The band gap, ionisation energy and electron affinity in this table come from HSEsol calculations in VASP 6.6.1 and cover 9 films with (11-20) faces that contain phosphorus. All structures come from an earlier relaxation with PBE.

\begin{tabular}{lrrrrr}
\hline
crystal & crystal structure & film & band gap (eV) & ionisation energy (eV) & electron affinity (eV) \\
\hline
Al3As2P(11-20) & P3m1 & 4.0 Å & 2.757 & 6.286 & 3.5 \\
Al2InP3(11-20) & P3m1 & 8.0 Å & 2.086 & 6.083 & 4.0 \\
B2PN(11-20) & R3m & 5.8 Å & 2.017 & 5.943 & 3.9 \\
AlIn2AsP2(11-20) & P3m1 & 8.3 Å & 1.988 & 5.781 & 3.8 \\
Al2AsP(11-20) & R3m & 7.9 Å & 1.914 & 6.039 & 4.1 \\
BaYbPBr(11-20) & R3m & 4.4 Å & 1.894 & 3.813 & 1.9 \\
Al2InP2N(11-20) & P3m1 & 7.5 Å & 1.858 & 5.776 & 3.9 \\
AlIn2As2P(11-20) & P3m1 & 8.4 Å & 1.857 & 5.652 & 3.8 \\
AlInSbP(11-20) & P3m1 & 6.5 Å & 1.375 & 5.606 & 4.2 \\
\hline
\end{tabular}

Of all entries, Al3As2P(11-20) has the largest band gap, at 2.757 eV, and AlInSbP(11-20) has the smallest, at 1.375 eV. Sorting by ionisation energy puts the crystals roughly, but not exactly, in order of rising band gap. One case against the trend: for AlIn2As2P(11-20) the ionisation energy is 5.652 eV and the band gap is 1.857 eV, for BaYbPBr(11-20) the ionisation energy is 3.813 eV and the band gap is 1.894 eV. The higher ionisation energy here comes with the smaller band gap. Mean band gap: 1.833 eV for the 5 crystals that contain indium, 2.146 eV for all others.